**Results for the minimum direct gap, electron affinity and ionisation energy of sheets that contain cadmium**

We calculated the minimum direct gap, electron affinity and ionisation energy of 7 sheets that contain cadmium with PBEsol+D3(BJ), using GPAW, and collected the results in the table below. The geometries were taken from an earlier relaxation with PBE+D3(BJ).

| crystal | form | minimum direct gap (eV) | electron affinity (eV) | ionisation energy (eV) |
|---|---|---|---|---|
| MgCdCl4 | single layer | 4.1 | 3.82 | 7.905 |
| ZnCd2Cl6 | single layer | 3.9 | 3.96 | 7.901 |
| ZnCdCl4 | 2 layers | 3.9 | 4.05 | 7.927 |
| CaCdCl4 | 2 layers | 3.9 | 4.15 | 8.010 |
| Cd2HgCl6 | single layer | 2.9 | 4.79 | 7.708 |
| Cd3HgBr3Cl5 | single layer | 2.7 | 4.68 | 7.390 |
| CdI2 | 2 layers | 2.6 | 3.75 | 6.184 |

The extremes of the ionisation energy were 8.010 eV for CaCdCl4 and 6.184 eV for CdI2. A higher ionisation energy was, as a rule, accompanied by a larger minimum direct gap. One deviation concerned CaCdCl4 and MgCdCl4. Although CaCdCl4 had the higher ionisation energy, with 8.010 eV against 7.905 eV, its minimum direct gap (3.9 eV) was smaller than that of MgCdCl4 (4.1 eV).